Films that contain chromium: work function, maximum atomic spin moment and density of states near the Fermi level

For 12 films that contain chromium, the work function, maximum atomic spin moment and density of states near the Fermi level were calculated at the PBEsol level using VASP 6.6.1. The results are collected in the following table.

```
crystal             crystal structure                     film  work function (eV)  max. spin moment of an atom (μB)  DOS within 0.2 eV of the Fermi level (states/eV per atom)
NaCr2Ag3O4(10-10)                   –  10 Å, Na at the surface                3.00                              2.68                                                      0.347
HfTiCrN3(110)                    I4mm                    8.6 Å                3.07                              3.06                                                      0.251
Zr2Ti2CrN5(010)                  Immm                    6.5 Å                3.07                              2.85                                                      0.399
HfTaCrN3(010)                    Imm2                    4.4 Å                3.29                              2.40                                                      0.327
Nb2Cr3Co5(110)                      –   9 Å, Nb at the surface                4.27                              0.35                                                      1.312
CrPtBiSb(10-10)                     –   7 Å, Bi at the surface                4.33                              3.17                                                      0.533
CrPdSiSb(10-10)                     –   7 Å, Si at the surface                4.50                              3.05                                                      0.625
CrSb2(010)                       Pnnm                    6.8 Å                4.58                              3.33                                                      0.706
Ti2Cr2BiSb3(10-10)                  –  14 Å, Bi at the surface                4.62                              2.94                                                      0.564
CrPdSb2(10-10)                      –   7 Å, Sb at the surface                4.73                              3.04                                                      0.548
CrPtSbAs(10-10)                     –   7 Å, As at the surface                4.89                              3.16                                                      0.512
Cr2SeO3(100)                        –   9 Å, Se at the surface                5.36                              2.42                                                      0.418
```

Within this set, the work function does not follow the maximum atomic spin moment in any clear way.